Crystals that contain gallium compared by density and volume per atom

The rows hold 11 crystals that contain gallium. Their density and volume per atom are calculated values, obtained with SevenNet-l3i5 in SevenNet 0.13.0. The mean atomic mass is not a calculated result. It follows from the formula.

| crystal | density (g/cm³) | volume per atom (Å³) | mean atomic mass (u) |
|---|---|---|---|
| ZnAlGaO4 (R3m) | 5.03 | 10.7 | 32.30 |
| YSc4GaN6 (C2) | 4.91 | 11.9 | 35.21 |
| MnGaNi2 (I4/mmm) | 8.27 | 12.1 | 60.51 |
| GaAgO2 (P6_3/mmc) | 6.93 | 12.6 | 52.40 |
| AlGaIn6N8 (Cm) | 6.32 | 14.7 | 56.11 |
| LuGa5Co (P4/mmm) | 8.12 | 17.0 | 83.22 |
| AlGa3Au2 (Pn-3m) | 8.90 | 19.6 | 105.02 |
| Ga4AsP3 (P-4m2) | 4.32 | 21.5 | 55.84 |
| YGaSn (P-62m) | 6.47 | 23.7 | 92.45 |
| Ga2In3As2P3 (Imm2) | 4.77 | 25.3 | 72.67 |
| GaIn5Sb5P (Cm) | 5.28 | 33.6 | 106.97 |

At the top for volume per atom stands GaIn5Sb5P, with 33.6 Å³. At the bottom stands ZnAlGaO4, with 10.7 Å³. Volume per atom and mean atomic mass go together, as a rule. A larger volume per atom mostly comes with a higher mean atomic mass. One exception is Ga2In3As2P3. Its volume per atom is larger than that of AlGa3Au2, 25.3 Å³ against 19.6 Å³. Yet its mean atomic mass is lower, 72.67 u against 105.02 u.